Exercise: surface energy, ionisation energy and electron affinity for films with (11-20) faces

Below are 12 films with (11-20) faces. For each one the surface energy, ionisation energy and electron affinity were calculated with PBEsol, using VASP 6.6.1.

```
crystal            crystal structure    film  surface energy (J/m²)  ionisation energy (eV)  electron affinity (eV)
BaHfO2(11-20)                    R3m   5.5 Å                    0.2                   2.238                    2.18
Sn2PbS3(11-20)                 P-3m1   4.1 Å                    0.2                   4.809                    3.41
InCuO2(11-20)               P6_3/mmc   6.6 Å                    0.9                   4.750                    4.36
Cd2TeS(11-20)                   P3m1   4.3 Å                    0.2                   5.788                    3.46
CdSiCS(11-20)                   P3m1  10.0 Å                    0.4                   4.836                    3.99
K2BrCl(11-20)                   R-3m   4.5 Å                    0.2                   5.880                    1.54
GeSnTe2(11-20)                   R3m   8.6 Å                    0.3                   4.522                    4.08
Li2AlGa2As(11-20)               P3m1   4.3 Å                    0.7                   3.624                    3.56
MgHgO2(11-20)                   P3m1   8.4 Å                    0.6                   6.049                    5.10
ScTlSe2(11-20)                  R-3m   7.8 Å                    0.5                   4.803                    3.53
CaZrNi2Sb2(11-20)                R3m   8.7 Å                    1.4                   3.769                    3.64
Al2Ga3P5(11-20)                  R3m   3.9 Å                    0.7                   5.751                    3.84
```

- The ionisation energy ranges from 2.238 eV for BaHfO2(11-20) to 6.049 eV for MgHgO2(11-20).
- There is no clear connection between the ionisation energy and the surface energy in these data.
- Sn2PbS3(11-20) and InCuO2(11-20) have nearly the same ionisation energy, 4.809 eV and 4.750 eV. Their surface energy differs clearly: 0.2 J/m² against 0.9 J/m².